## Crystals of three elements with their computed density and volume per atom

For 12 crystals of three elements, the table gives the density and volume per atom. These are calculated values, obtained with PBE in VASP. No calculation is behind the mean atomic mass. It is fixed by the composition given in the formula.

```
crystal,density (g/cm³),mean atomic mass (u),volume per atom (Å³)
NbMo3Te2 (P4/mmm),7.28,106.0,24.18
CsGe3Cl (Pm-3m),4.11,77.2,31.21
CsHfS2 (P-6m2),6.31,93.9,24.71
Lu4ZrO (Cmmm),9.46,134.5,23.61
GaIn3P4 (P4/mmm),5.49,67.3,20.36
InC3S (Pm-3m),5.78,36.6,10.51
CdSb2O2 (R-3m),3.45,77.6,37.36
NbPO4 (F-43m),5.27,31.3,9.86
Ti2Al5Ni3 (P4/mmm),4.91,40.7,13.76
HfNbTe4 (P-3m1),8.87,130.3,24.40
ZnCd4S (P-6m2),6.38,91.2,23.74
Zn3CdS4 (P-43m),4.20,54.6,21.60
```

Crystals with a higher mean atomic mass tend to have a larger volume per atom as well, though the trend has exceptions. There are exceptions, Lu4ZrO among them. Its mean atomic mass (134.5 u) is higher than that of CsGe3Cl (77.2 u), while its volume per atom (23.61 Å³) is smaller than that of CsGe3Cl (31.21 Å³). At 37.36 Å³, CdSb2O2 tops the table in volume per atom, while NbPO4 sits at the bottom with 9.86 Å³. Bear in mind that volumes from PBE tend to be a little too large, which makes the densities a little too low.